Computed distance to the site's neighbours, substitution energy and change in volume per atom across gallium-doped crystals

Calculated distance to the site's neighbours, substitution energy and change in volume per atom are given for 10 gallium-doped crystals, using PET-MAD-S 1.6 as implemented in UPET.

\begin{tabular}{lrrrrr}
\hline
crystal & crystal structure & defect & mean distance to neighbours (Å) & substitution energy (eV) & change in volume (\%) \\
\hline
Al2Cu & P-3m1 & Ga-doped, cell of 27 atoms & 2.7515 & 0.2 & 0.0 \\
Al5Rh4Ir & P4/m & Ga-doped, cell of 30 atoms & 2.5832 & 0.9 & 0.1 \\
CaCuO2 & P4/mmm & Ga-doped, cell of 32 atoms & 1.8914 & -1.5 & 0.9 \\
PtSb2 & Pa-3 & Ga-doped, cell of 24 atoms & 2.7945 & 2.0 & 1.4 \\
SiGe2SnO8 & C2/m & Ga-doped, cell of 48 atoms & 1.9647 & 0.4 & -0.9 \\
SiGe2Sn & P-4m2 & Ga-doped, cell of 32 atoms & 2.4520 & -0.4 & -1.6 \\
GeSn3O8 & Pmmm & Ga-doped, cell of 24 atoms & 2.0148 & 1.6 & -1.7 \\
SnPb2TeSe2 & Immm & Ga-doped, cell of 30 atoms & 3.0836 & 0.2 & 0.0 \\
Ir5Sn7 & I4mm & Ga-doped, cell of 36 atoms & 2.9544 & -0.1 & -0.7 \\
LiZn3 & P6\_3/mmc & Ga-doped, cell of 24 atoms & 2.7454 & 0.8 & 1.4 \\
\hline
\end{tabular}

Distances to the site's neighbours range from 1.8914 Å for Ga-doped CaCuO2 to 3.0836 Å for Ga-doped SnPb2TeSe2. Within this table, distance to the site's neighbours gives little indication of change in volume per atom. Ga-doped Al2Cu and Ga-doped PtSb2 have nearly equal distances to the site's neighbours (2.7515 Å and 2.7945 Å) but clearly different changes in volume per atom (0.0 % and 1.4 %). The defects considered are neutral. Their energies are given for atoms exchanged with the pure elements.